The table lists the volume per atom and band gap of 7 crystals of space group P-3m1 that contain magnesium, calculated with PBEsol in the unnamed code.

```
crystal   volume per atom (Å³)  band gap (eV)
Mg                        23.2           0.00
Lu2MgH6                    9.3           0.00
CaMg2Bi2                  29.5           0.52
Mg2ZnO3                    9.5           3.06
MgO                        9.5           3.70
Mg2H2O3                    8.5           3.88
MgAl2H8                   12.2           4.22
```

Separating the 3 crystals that contain oxygen from the rest gives mean band gap values of 3.55 eV and 1.19 eV, respectively. We find no clear link between the volume per atom and the band gap in this set.